Below are the calculated band gap, electronic permittivity and mean nearest-neighbour distance of 6 crystals of three elements. All values come from PBEsol calculations in VASP.

```
crystal,structure,band gap (eV),electronic relative permittivity,mean nearest-neighbour distance (Å)
AlGa3P4,Amm2,1.443,10.04,2.3566
In2TeS4,I4/m,1.414,8.28,2.5213
Al3InN4,Pm-3m,1.940,6.12,2.1261
HfSnO4,Pmmn,1.926,5.23,2.0404
Li3AgCl4,Pm-3m,1.529,3.66,2.6215
Na4Br2O,I4/mmm,1.993,3.07,2.4450
```

Na4Br2O shows the largest band gap in the table, 1.993 eV, while In2TeS4 shows the smallest, 1.414 eV. As a tendency, the electronic permittivity is lower for the crystals with a larger band gap. Al3InN4 and Li3AgCl4 run against this tendency. The band gap is 1.940 eV for Al3InN4 and 1.529 eV for Li3AgCl4, but the electronic permittivity of Al3InN4, 6.12, is higher than that of Li3AgCl4, 3.66.

The band gaps obtained with PBEsol are typically smaller than those measured.